**The Young's modulus, lattice parameter a, elastic constant C33 and density of crystals of space group I4/mmm that contain carbon from calculation**

Calculations with SevenNet-0 in SevenNet gave the Young's modulus, lattice parameter a, elastic constant C33 and density for 14 crystals of space group I4/mmm that contain carbon, which are tabulated below.

```
crystal,Young's modulus (GPa),a (Å),C33 (GPa),density (g/cm³)
Hf4CN2,222.59,4.5631,336,13.06
Hf2Nb2C3,254.22,4.5557,375,10.17
Nb4CN2,211.28,4.4444,352,7.84
Nb2W2C3,213.37,4.3744,443,11.37
Ti4CN2,402.13,4.2449,511,4.98
CaSc2CO2,110.79,3.8901,178,3.14
LuGa2Ni2C,114.20,3.4846,212,8.44
Zr4HfC2N3,310.58,3.2849,487,8.09
Zr4TiC2N3,311.92,3.2560,478,6.57
Zr4CrC2N3,282.42,3.2547,431,6.66
Hf2TiC3,380.11,3.2284,541,10.27
Hf2TiC2O,314.37,3.2279,505,10.62
Hf2Ta5C7,356.49,3.1998,614,13.80
Ta2NbC3,348.00,3.1742,615,12.00
```

A higher elastic constant C33 was, as a rule, accompanied by a higher Young's modulus. Against this tendency, the elastic constant C33 of Ta2NbC3 (615 GPa) exceeded that of Ti4CN2 (511 GPa), while the Young's modulus of Ta2NbC3, at 348.00 GPa, was lower than that of Ti4CN2, at 402.13 GPa. The elastic constant C33 ranged from 178 GPa for CaSc2CO2 to 615 GPa for Ta2NbC3.